# Crystals of space group Amm2: density and Debye temperature

For each of 13 crystals of space group Amm2, density and Debye temperature are given. These were obtained with MACE-MPA-0, run in MACE 0.3.16.

```
crystal	density (g/cm³)	elastic Debye temperature (K)
Hf2Ta3N5	14.4	478.59
NiIrGe	13.2	274.47
ScZrAgHg5	12.0	163.25
Mn5ZnIr2	11.7	342.65
Ta2Nb3C2N3	10.4	523.89
PtRu3Si2Ge2	10.2	359.69
TaNb4N5	9.5	644.94
ZrHfCo4SiGe3	8.7	398.81
Co3PtSi4	8.4	407.57
ZrHfCo4Si3Ge	8.0	468.08
Ge3SnPb3C	7.3	169.49
InCuSe2	5.5	186.71
Mg5Al3	2.1	355.81
```

No consistent trend links the density to the Debye temperature across these crystals. Of all entries, Hf2Ta3N5 has the highest density (14.4 g/cm³) and Mg5Al3 the lowest (2.1 g/cm³). These calculations do not establish that every crystal listed can be made. Some of them exist only on paper.